# Minimum direct gaps of crystals of three elements

For 12 crystals of three elements, the minimum direct gaps were computed at the PBE level with VASP. The table gives the results. All crystals entered the calculations in structures previously relaxed with PBEsol. The mean atomic mass column is computed from the chemical formula alone.

| crystal | structure | minimum direct gap (eV) | mean atomic mass (u) |
|---|---|---|---|
| ZnSiO3 | Ibam | 3.664 | 28 |
| MgGeO3 | C2/c | 2.653 | 29 |
| MgZnO2 | R-3m | 2.963 | 30 |
| YScO3 | R-3c | 3.508 | 36 |
| BaCa3O4 | C2/m | 3.040 | 40 |
| WSnO5 | I4mm | 2.337 | 55 |
| LuNbO4 | P2/c | 3.589 | 55 |
| Cd2SnO4 | Pbam | 0.583 | 58 |
| Hf3Ge3N8 | R3 | 1.440 | 62 |
| GaAgTe2 | I-42d | 0.343 | 108 |
| Pb2SeS | C2/m | 0.281 | 131 |
| ZnPb6Te7 | R-3m | 0.521 | 157 |

The table shows a tendency for the mean atomic mass to drop as the minimum direct gap rises. LuNbO4 and MgGeO3 go against this tendency. LuNbO4 has the larger minimum direct gap (3.589 eV against 2.653 eV), yet its mean atomic mass, 55 u, is higher than that of MgGeO3, 29 u. ZnSiO3 reaches the largest minimum direct gap in the table (3.664 eV), while Pb2SeS has the smallest (0.281 eV). The mean minimum direct gap is 2.792 eV for the 8 crystals that contain oxygen and 0.646 eV for the remaining ones.